All values of elastic constant C11, elastic constant C13 and transverse speed of sound in this table come from PET-OMAD-S calculations performed with UPET on 9 crystals of two elements.

```
crystal  structure  C11 (GPa)  C13 (GPa)  transverse speed of sound (km/s)
SiSe2     P4_12_12       52.1       9.64                               2.0
Bi4S3         R-3m       69.4      30.88                               1.5
GaSb      wurtzite       85.1      22.77                               2.2
Ga2S3         R-3c      148.0      54.27                               2.6
Si3Ge        P-3m1      150.2      38.06                               3.9
ScAu4         I4/m      184.7     122.20                               1.7
VAs      NiAs type      203.0     128.58                               3.7
NiCu        P4/mmm      314.6     164.05                               2.7
HfB2        P6/mmm      538.1     127.06                               4.3
```

- Among these crystals, HfB2 has the highest transverse speed of sound, 4.3 km/s, and Bi4S3 the lowest transverse speed of sound, 1.5 km/s.
- In most cases, a higher elastic constant C11 goes together with a higher transverse speed of sound.
- This does not hold for ScAu4 compared with GaSb. With a higher elastic constant C11, 184.7 GPa versus 85.1 GPa, ScAu4 nonetheless has a lower transverse speed of sound, 1.7 km/s versus 2.2 km/s.
- The tendency is also broken by NiCu and Si3Ge, since NiCu, despite its higher elastic constant C11 (314.6 GPa, compared with 150.2 GPa for Si3Ge), has a transverse speed of sound of 2.7 km/s, which is lower than the 3.9 km/s of Si3Ge.
- Close agreement in elastic constant C11 between Ga2S3 (148.0 GPa) and Si3Ge (150.2 GPa) is not matched by their transverse speed of sound, which is 2.6 km/s and 3.9 km/s.